Calculated net spin moment per atom and formation energy of crystals that contain iron

For 11 crystals that contain iron, the net spin moment per atom and formation energy were calculated with PBEsol using the unnamed code, and the results are given in the table.

| crystal | structure | net moment per atom (μB) | formation energy (eV/atom) |
|---|---|---|---|
| Fe3Mo3Sn2 | P-6m2 | 0.9 | 0.15 |
| Fe6Ni3Ir2Ru | Cmmm | 1.4 | 0.11 |
| MnFe2Ni6Pd3 | Pm | 1.2 | -0.06 |
| Fe2CoNi2 | R3m | 1.6 | 0.03 |
| MnFePt6 | I4/mmm | 0.0 | -0.25 |
| FeTeO4 | Cmmm | 0.7 | -1.04 |
| FeNiB2 | Amm2 | 0.2 | -0.40 |
| RbZr2FeO6 | Amm2 | 0.5 | -2.41 |
| FeCoNi | I4mm | 1.6 | 0.01 |
| ZnFeCo2 | Heusler | 1.2 | -0.04 |
| MnFe2Ni6Pt3 | Pmm2 | 1.2 | -0.17 |

In most cases, the formation energy is higher where the net spin moment per atom is larger. The tendency does not hold for FeCoNi and Fe3Mo3Sn2. With a net spin moment per atom of 1.6 μB, FeCoNi exceeds Fe3Mo3Sn2 (0.9 μB), but its formation energy, 0.01 eV/atom, is lower than that of Fe3Mo3Sn2, 0.15 eV/atom. A further exception is given by FeTeO4 and MnFePt6: FeTeO4 has the larger net spin moment per atom (0.7 μB against 0.0 μB), yet its formation energy of -1.04 eV/atom is lower than that of MnFePt6 (-0.25 eV/atom). The 3 crystals that contain cobalt have a mean net spin moment per atom of 1.5 μB, compared with 0.8 μB for the remaining crystals.